Below you will find 8 magnesium vacancies. Their maximum gap near the Fermi level, outward shift of the neighbours, maximum shift of a host atom and defect formation energy were computed with r2SCAN in VASP.

| crystal | crystal structure | defect | max. gap near the Fermi level (eV) | mean outward shift of neighbours (Å) | max. shift of a host atom (Å) | defect formation energy (eV) |
|---|---|---|---|---|---|---|
| MgHgTe2 | R3m | Mg vacancy, cell of 27 atoms | 0.702 | −0.203 | 0.3 | 3.866 |
| Mg2SiGeO6 | Cm | Mg vacancy (4-fold site), cell of 29 atoms | 1.146 | −0.199 | 0.7 | 6.405 |
| KMgF3 | cubic perovskite | Mg vacancy, cell of 39 atoms | 8.309 | 0.075 | 0.1 | 14.173 |
| Mg2TiSiO6 | R3 | Mg vacancy (site 2 of 2), cell of 39 atoms | 3.635 | 0.096 | 0.2 | 9.398 |
| MgCr2O4 | spinel | Mg vacancy, cell of 27 atoms | 1.586 | 0.135 | 0.1 | 6.567 |
| MgScGaO4 | Imma | Mg vacancy, cell of 27 atoms | 2.836 | 0.164 | 0.2 | 9.464 |
| Mg3CdF8 | P2/m | Mg vacancy (site 2 of 2), cell of 23 atoms | 5.196 | 0.180 | 0.4 | 14.029 |
| Mg2Zn2CdO5 | Cm | Mg vacancy (site 2 of 2), cell of 29 atoms | 1.566 | 0.222 | 0.3 | 8.933 |

The largest maximum gap near the Fermi level in the table belongs to the Mg vacancy in KMgF3 (8.309 eV). The smallest maximum gap near the Fermi level belongs to the Mg vacancy in MgHgTe2 (0.702 eV). If you compare pairs of crystals, the one with the higher defect formation energy mostly also has the larger maximum gap near the Fermi level. Compare the Mg vacancy in MgScGaO4 with the Mg vacancy in Mg2TiSiO6: the Mg vacancy in MgScGaO4 has a higher defect formation energy (9.464 eV versus 9.398 eV), and still its maximum gap near the Fermi level of 2.836 eV is smaller than the 3.635 eV of the Mg vacancy in Mg2TiSiO6.